Computed distance to the site's neighbours and maximum gap near the Fermi level of point defects in crystals that contain arsenic

The table below lists the distance to the site's neighbours and maximum gap near the Fermi level of 6 point defects in crystals that contain arsenic. All values were calculated with PBEsol in CP2K 2026.2.

```
crystal    crystal structure                                            defect  mean distance to neighbours (Å)  max. gap near the Fermi level (eV)
Al2AsP                 P-4m2                        Te-doped, cell of 32 atoms                             2.70                                 1.0
Al2GaAs3                P3m1                        Te-doped, cell of 24 atoms                             2.70                                 0.9
AlInAsP                 Pmm2                        Ga-doped, cell of 24 atoms                             2.42                                 0.5
AlIn2AsP2               P3m1                        Te-doped, cell of 24 atoms                             2.84                                 0.5
NaZnAs                P4/nmm  25% Te, +2.25% biaxial strain in the (001) plane                             2.82                                 0.4
PtAs2                   Pa-3                        Co-doped, cell of 24 atoms                             2.38                                 0.2
```

Among these crystals the maximum gap near the Fermi level is largest for Te-doped Al2AsP and smallest for Co-doped PtAs2, with values of 1.0 eV and 0.2 eV. Sorting the table by the maximum gap near the Fermi level leaves the distance to the site's neighbours without any clear pattern.